The table lists the density of states near the Fermi level and Fermi velocity of 15 crystals of two elements, calculated with WC in FLEUR. Before these calculations, the structures had been relaxed with another method, PBEsol. Mean atomic masses come straight from the formula, not from the calculations.

```
crystal,mean atomic mass (u),DOS within 0.2 eV of the Fermi level (states/eV per atom),mean Fermi velocity (×10⁵ m/s)
AlNi (P4/mmm),42.8,0.41,7.41
NbH (I4/mmm),47.0,0.53,4.75
NaGa2 (I4/mmm),54.1,0.28,9.68
VNi3 (I4/mmm),56.8,0.66,2.74
LiAg (I4_1/amd),57.4,0.32,8.88
FeNi3 (R-3m),58.0,1.22,2.70
VCu2 (Immm),59.3,0.70,2.70
LiCd (Fd-3m),59.7,0.32,10.41
BeTe (rock salt),68.3,0.30,6.86
ZrNi (Cmcm),75.0,0.67,3.16
YSe (rock salt),83.9,0.49,8.49
Ge3Sn (Fm-3m),84.1,0.59,10.94
TaN (rock salt),97.5,0.41,9.68
VIr (P4/mmm),121.6,1.07,4.52
PtMo (Pmma),145.5,0.73,3.77
```

The density of states near the Fermi level ranges from 0.28 states/eV per atom for NaGa2 to 1.22 states/eV per atom for FeNi3. In most cases, a crystal with a higher density of states near the Fermi level has a lower Fermi velocity. The tendency does not hold for Ge3Sn and BeTe: Ge3Sn has the higher density of states near the Fermi level, 0.59 states/eV per atom against 0.30 states/eV per atom, but a higher Fermi velocity, 10.94 ×10⁵ m/s against 6.86 ×10⁵ m/s. A mean density of states near the Fermi level of 0.81 states/eV per atom is found for the 3 crystals that contain vanadium, and one of 0.52 states/eV per atom for the others.